# Summary of computed band gap and effective electron mass for crystals of space group P-3m1

The table lists the band gap and effective electron mass of 7 crystals of space group P-3m1, calculated with WC in GPAW 26.7.0. Before the properties were calculated, each structure had been relaxed at the PBEsol level. The mean atomic mass column was determined from the composition alone and did not depend on the calculations.

\begin{tabular}{lrrr}
\hline
crystal & band gap (eV) & mean atomic mass (u) & electron mass (mₑ) \\
\hline
Be2CdN2 & 1.28 & 31.69 & 0.2 \\
MgBe2N2 & 4.12 & 14.07 & 0.5 \\
ZnBe2N2 & 3.24 & 22.28 & 0.3 \\
ScInN2 & 0.65 & 46.95 & 0.4 \\
Sr2NiPtO6 & 0.83 & 52.50 & 1.2 \\
K2PdC2 & 1.33 & 41.73 & 0.4 \\
CaBe2N2 & 1.89 & 17.22 & 0.6 \\
\hline
\end{tabular}

- When the crystals were compared pairwise, the one with the larger band gap usually had the lower mean atomic mass.
- The trend was broken by ZnBe2N2 and CaBe2N2: although the band gap was larger for ZnBe2N2 (3.24 eV) than for CaBe2N2 (1.89 eV), the mean atomic mass of ZnBe2N2 was higher, at 22.28 u against 17.22 u.
- Grouping the crystals showed that the 4 that contain beryllium had an average band gap of 2.63 eV, while the remaining ones had an average of 0.94 eV.

Band gaps calculated with WC are usually smaller than measured ones.